Change in volume per atom and distance to the site's neighbours of point defects in crystals that contain silicon

These are calculated values, not measured ones: change in volume per atom and distance to the site's neighbours for 12 point defects in crystals that contain silicon, computed with r2SCAN using VASP.

```
crystal	crystal structure	defect	change in volume (%)	mean distance to neighbours (Å)
Si4GeC5	Imm2	25% B	-6.536	1.74
Li2SiO3	Cmc2_1	B-doped, cell of 36 atoms	-2.316	1.48
ZrTiSi4	F222	Ta-doped, cell of 36 atoms	-1.298	2.71
Si7Sn3	I-4m2	6.67% Al	-0.781	2.61
WMo2Si6	C222	Re-doped, cell of 36 atoms	-0.146	2.62
Si2GeC	P-4m2	12.5% Al	0.568	2.09
ZrSiS	P4/nmm	Cl-doped, cell of 24 atoms	0.613	2.77
VSi2	P6_222	16.7% Ge	2.487	2.59
TiFe4Si3	P4/mmm	Sb-doped, cell of 32 atoms	2.821	2.46
TiSiO4	F-43m	V-doped, cell of 24 atoms	3.533	1.76
Co3Ni2Si10	R-3m	25% Au	3.638	2.60
Si5Sn	Imm2	20% Al	4.115	2.48
```

Si4GeC5 with 25% B sits at the low end with a change in volume per atom of -6.536 %, and Si5Sn with 20% Al at the high end with 4.115 %. I could not find a consistent link between the change in volume per atom and the distance to the site's neighbours in these data.